**Computed density of states near the Fermi level and work function for films with (110) faces**

For 8 films with (110) faces, we calculated the density of states near the Fermi level and work function with PBEsol, using VASP. The results are collected in the table below. The geometries were taken from a preceding relaxation with PBE.

```
crystal       crystal structure    film  DOS within 0.2 eV of the Fermi level (states/eV per atom)  work function (eV)
LiGa2Ru(110)            Heusler  10.7 Å                                                      0.465               4.272
GaCo(110)             CsCl type  12.2 Å                                                      0.604               4.941
Ta(110)                     bcc   9.4 Å                                                      1.327               4.906
Sc2CN(110)               P4/mmm   4.6 Å                                                      0.568               4.175
MoGe2(110)               I4/mmm   7.1 Å                                                      0.772               4.414
Pd(110)                     fcc   9.8 Å                                                      2.384               5.016
Sn(110)                  I4/mmm  10.0 Å                                                      0.521               4.178
WSi2(110)                I4/mmm   4.6 Å                                                      0.785               4.489
```

The highest density of states near the Fermi level in the table belongs to Pd(110) (2.384 states/eV per atom), and the lowest to LiGa2Ru(110) (0.465 states/eV per atom). In general, the work function is larger where the density of states near the Fermi level is higher, with some exceptions. Compared with LiGa2Ru(110), Sc2CN(110) has a higher density of states near the Fermi level (0.568 states/eV per atom versus 0.465 states/eV per atom) but a work function that is smaller (4.175 eV versus 4.272 eV), contrary to the general tendency.